Volume per atom and density of crystals that contain caesium

The table lists the volume per atom and density of 12 crystals that contain caesium. The values were calculated with PET-MAD-S 1.6 in UPET 0.3.1. The mean atomic mass comes from the formula alone, not from the calculations.

| crystal | structure | volume per atom (Å³) | mean atomic mass (u) | density (g/cm³) |
|---|---|---|---|---|
| CsKPtF6 | F-43m | 18.383 | 53.5 | 4.83 |
| Cs2InAgCl2F4 | I4/mmm | 23.250 | 63.5 | 4.54 |
| CsLaAl2Ge2 | Pmm2 | 27.177 | 78.5 | 4.80 |
| CsCaCl3 | cubic perovskite | 31.601 | 55.9 | 2.94 |
| Cs2TeCl6 | Fm-3m | 32.587 | 67.3 | 3.43 |
| Cs4Au6S5 | P31m | 33.155 | 124.9 | 6.26 |
| CsAlTeSe | Fmmm | 34.558 | 91.6 | 4.40 |
| Cs3RbAu4 | Im-3m | 37.480 | 159.0 | 7.04 |
| CsNaSe | P4/nmm | 38.392 | 78.3 | 3.39 |
| CsRbPtI6 | F-43m | 41.420 | 130.5 | 5.23 |
| Cs4Pb4I9Br3 | Pm | 44.297 | 137.1 | 5.14 |
| CsBi | P2_1/c | 49.907 | 170.9 | 5.69 |

- Most crystals with a higher mean atomic mass also show a higher density.
- Compare CsNaSe and CsKPtF6. The mean atomic mass is 78.3 u for CsNaSe and 53.5 u for CsKPtF6. The density is 3.39 g/cm³ for CsNaSe and 4.83 g/cm³ for CsKPtF6. So CsNaSe has the higher mean atomic mass but the lower density.
- The lower density of CsNaSe compared with CsKPtF6 comes from the space its atoms occupy. The volume per atom is 38.392 Å³ for CsNaSe and 18.383 Å³ for CsKPtF6. This outweighs the heavier atoms of CsNaSe.
- The mean density is 3.64 g/cm³ for the 3 crystals that contain chlorine. It is 5.20 g/cm³ for the rest.